Films that contain silicon: calculated minimum direct gap, electron affinity and surface energy

This table collects calculated minimum direct gap, electron affinity and surface energy for 13 films that contain silicon, obtained with PBE in GPAW.

```
crystal        crystal structure    film  minimum direct gap (eV)  electron affinity (eV)  surface energy (J/m²)
ZnSiO3(100)                 C2/m  17.8 Å                      1.3                    4.93                  1.559
Si2SnC3(100)                Imm2   6.5 Å                      0.8                    4.70                  2.271
ZnSiP2(110)                I-42d   9.6 Å                      1.1                    4.58                  0.822
Si3C(11-20)                 P3m1   6.8 Å                      0.6                    4.50                  0.635
Si2GeC(100)               Pmn2_1  10.0 Å                      0.6                    4.47                  0.446
SiSnC2(11-20)             P6_3mc   6.7 Å                      0.8                    4.42                  1.706
SiS2(110)                  I-42d   8.0 Å                      2.4                    4.41                  0.559
Si5C(11-20)                 P3m1   3.6 Å                      0.8                    4.41                  0.677
SiPb(10-10)             wurtzite   3.8 Å                      1.0                    4.08                  0.445
SiO2(100)                 rutile  19.0 Å                      4.5                    3.88                  0.964
HfSiO4(100)                I-4m2   3.7 Å                      4.1                    3.59                  0.671
MgSiN2(110)                I-42d   6.5 Å                      2.6                    2.90                  1.990
Si2CN4(100)                 Aea2  13.8 Å                      3.8                    2.83                  1.190
```

Across the table, knowing the surface energy of a crystal says little about its minimum direct gap. Si5C(11-20) and HfSiO4(100) have nearly the same surface energy, 0.677 J/m² and 0.671 J/m², but clearly different minimum direct gap: 0.8 eV against 4.1 eV. The highest surface energy in the table belongs to Si2SnC3(100) (2.271 J/m²), the lowest to SiPb(10-10) (0.445 J/m²).